**Computed values for point defects in crystals that contain indium: defect formation energy and outward shift of the neighbours**

Using UPET with PET-OMat-S, the defect formation energy and outward shift of the neighbours were calculated for 8 point defects in crystals that contain indium, and the results are gathered in the table.

| crystal | crystal structure | defect | defect formation energy (eV) | mean outward shift of neighbours (Å) |
|---|---|---|---|---|
| In3BiO6 | R3 | In vacancy (site 1 of 3), cell of 29 atoms | 5.39 | 0.216 |
| In4SbAs3 | Cm | In vacancy (site 5 of 6), cell of 31 atoms | 2.50 | -0.363 |
| YScInN3 | P3m1 | Y-on-Sc antisite, cell of 24 atoms | 0.30 | 0.058 |
| InTlSb4 | P6/mmm | In-on-Tl antisite, cell of 36 atoms | 0.14 | -0.035 |
| In3SbAsP | P3m1 | Sb vacancy, cell of 23 atoms | 1.56 | -0.256 |
| In4Sb3As | P-43m | Sb vacancy, cell of 31 atoms | 1.99 | -0.279 |
| Sc2InN3 | P-3m1 | Sc-on-In antisite, cell of 36 atoms | -4.35 | -0.043 |
| Ga3In3Sb4P2 | C222 | In-on-P antisite (site 2 of 2), cell of 24 atoms | 1.28 | 0.157 |

The largest outward shift of the neighbours in the table belongs to the In vacancy in In3BiO6 (0.216 Å), and the smallest to the In vacancy in In4SbAs3 (-0.363 Å). Knowing the defect formation energy of a crystal here tells us little about its outward shift of the neighbours. The mean outward shift of the neighbours is -0.299 Å among the 3 crystals that contain arsenic and 0.071 Å among the rest. Here the defects carry no charge, and their energies assume that atoms are exchanged with the pure elements.